### Calculated volumes per atom of crystals that contain nitrogen

This section reports the volumes per atom of 11 crystals that contain nitrogen. The values were calculated with Quantum ESPRESSO, using PBE. The mean atomic mass listed for each crystal is fixed by its formula rather than computed.

```
crystal            mean atomic mass (u)  volume per atom (Å³)
AlGaIn2As2N2 (P2)                    63                 19.13
Ga8AsN7 (F-43m)                      46                 13.08
AlGa5N6 (P31m)                       38                 11.57
Hf2TiN3 (C2/m)                       74                 11.11
YSc3Al2N6 (P-3m1)                    30                 10.99
Mg2ZnSi3N6 (P31m)                    24                 10.97
HfMo2N3 (P-6m2)                      69                 10.70
W5Mo3N8 (C2/m)                       82                 10.15
V2W3N5 (P-6m2)                       72                  9.69
Cr2WMoN4 (P-3m1)                     55                  9.16
Cr2MoN3 (P-62c)                      40                  8.95
```

The smallest volume per atom was calculated for Cr2MoN3, 8.95 Å³, whereas AlGaIn2As2N2 reaches the largest volume per atom in the set, 19.13 Å³. The volumes per atom and mean atomic masses in the table show no consistent connection.